The table covers 10 crystals of space group Immm that contain oxygen. Their band gap and density were not measured but calculated, using LDA as implemented in SIESTA. The mean atomic mass was worked out from the formula and was not part of the computed results.

| crystal | band gap (eV) | mean atomic mass (u) | density (g/cm³) |
|---|---|---|---|
| Na2NiO2 | 0.4 | 27 | 3.90 |
| GaO | 1.8 | 43 | 5.38 |
| SiGe3O8 | 2.1 | 31 | 5.79 |
| V2MoSnO8 | 0.0 | 37 | 5.82 |
| SiGeSn2O8 | 1.2 | 39 | 6.26 |
| Nb3RuO8 | 0.0 | 42 | 6.30 |
| VSn3O8 | 0.2 | 45 | 6.43 |
| HfNb3O8 | 0.0 | 49 | 6.94 |
| WSiGe2O8 | 0.0 | 40 | 7.06 |
| Ba2PdO3 | 0.0 | 72 | 7.13 |

The density was about the same for SiGe3O8 (5.79 g/cm³) and V2MoSnO8 (5.82 g/cm³), while the band gap was not: 2.1 eV for SiGe3O8, 0.0 eV for V2MoSnO8. In most pairs of crystals, the one with the higher density had the smaller band gap. An example that did not follow was VSn3O8 against V2MoSnO8. The density was 6.43 g/cm³ for VSn3O8 and 5.82 g/cm³ for V2MoSnO8, yet the band gap of VSn3O8 (0.2 eV) was larger than that of V2MoSnO8 (0.0 eV). Of the crystals in the table, 3 contain germanium. Their mean band gap was 1.1 eV, against 0.3 eV for the others.